## Lattice parameter c and volume per atom of crystals with the hcp structure

We calculated the lattice parameter c and volume per atom of 10 crystals with the hcp structure with LAK, using VASP 6.6.1, and collect the values below.

| crystal | c (Å) | volume per atom (Å³) |
|---|---|---|
| Cu | 4.22 | 12.220 |
| Ir | 4.46 | 14.705 |
| Re | 4.50 | 14.995 |
| Zn | 4.86 | 15.164 |
| Al | 4.62 | 15.902 |
| W | 5.03 | 16.605 |
| Mo | 5.07 | 16.754 |
| Au | 5.00 | 19.306 |
| Li | 5.06 | 20.981 |
| Mg | 5.13 | 22.295 |

At the top of the volume per atom range stands Mg with 22.295 Å³. At the bottom stands Cu with 12.220 Å³. In most pairs of crystals, the one with the larger lattice parameter c also has the larger volume per atom. Zn and Al go against this tendency. Zn has the larger lattice parameter c (4.86 Å against 4.62 Å), yet its volume per atom, 15.164 Å³, is smaller than that of Al, 15.902 Å³. For W the lattice parameter c is 5.03 Å and the volume per atom 16.605 Å³. For Li the values are 5.06 Å and 20.981 Å³, close in the first and clearly different in the second.